For 11 crystals that contain magnesium, the minimum direct gaps below were calculated with PBE in Quantum ESPRESSO. Unlike the other columns, the mean atomic mass comes from the formula, not from the calculations.

\begin{tabular}{lrr}
\hline
crystal & mean atomic mass (u) & minimum direct gap (eV) \\
\hline
MgCd2HgSe4 (Amm2) & 96 & 0.3 \\
Mg2Zn3Te3Se2 (R3m) & 79 & 0.7 \\
MgZn3S4 (R-3m) & 44 & 0.5 \\
Mg3TeC (Pm-3m) & 43 & 0.8 \\
Mg5Zn3S8 (R3m) & 36 & 1.0 \\
MgZn3O4 (R3m) & 36 & 1.1 \\
Mg2Zn5O7 (R3m) & 35 & 1.1 \\
SrMgF4 (P4/mmm) & 31 & 5.9 \\
MgGeO3 (C2/m) & 29 & 2.4 \\
Mg4ZnO5 (Immm) & 24 & 3.4 \\
LiMgN (half-Heusler) & 15 & 2.3 \\
\hline
\end{tabular}

- Crystals with a larger minimum direct gap mostly have a lower mean atomic mass.
- The tendency does not hold for SrMgF4 against LiMgN. With a minimum direct gap of 5.9 eV against 2.3 eV, SrMgF4 still has a mean atomic mass of 31 u, which is higher than the 15 u of LiMgN.
- Of these, SrMgF4 has the largest minimum direct gap (5.9 eV) and MgCd2HgSe4 the smallest minimum direct gap (0.3 eV).